**Computed density, mean nearest-neighbour distance and formation energy for a set of crystals of three elements**

For 10 crystals of three elements, the table gives the density, mean nearest-neighbour distance and formation energy as calculated with LDA. The calculations were run in VASP 6.6.1.

| crystal | structure | density (g/cm³) | mean nearest-neighbour distance (Å) | formation energy (eV/atom) |
|---|---|---|---|---|
| TiSi3O8 | C2 | 2.1 | 1.6284 | −3.15 |
| ScGa3O6 | R3 | 5.9 | 1.9302 | −2.64 |
| TaNbC2 | Imma | 11.4 | 2.2093 | −0.65 |
| ZrGeN2 | P-6m2 | 6.5 | 2.2668 | −0.67 |
| Zn2AsBr | P3m1 | 5.0 | 2.4075 | −0.38 |
| AlIn2As3 | P3m1 | 5.2 | 2.5228 | −0.27 |
| AlIn3As4 | Cc | 5.3 | 2.5241 | −0.26 |
| Al2BiAs | P3m1 | 5.3 | 2.5412 | −0.13 |
| InAuSb2 | R3m | 7.5 | 2.6764 | 0.09 |
| KSbP2 | Fd-3m | 2.0 | 3.0100 | 0.71 |

At 3.0100 Å, the mean nearest-neighbour distance of KSbP2 is the largest in this set, while TiSi3O8 has the smallest mean nearest-neighbour distance, 1.6284 Å. Across most of the table, the crystals with a larger mean nearest-neighbour distance are also the ones with a higher formation energy. TaNbC2 and ZrGeN2 are one counterexample. The mean nearest-neighbour distance of ZrGeN2 (2.2668 Å) is larger than that of TaNbC2 (2.2093 Å), but the formation energy of ZrGeN2 (−0.67 eV/atom) is lower than that of TaNbC2 (−0.65 eV/atom).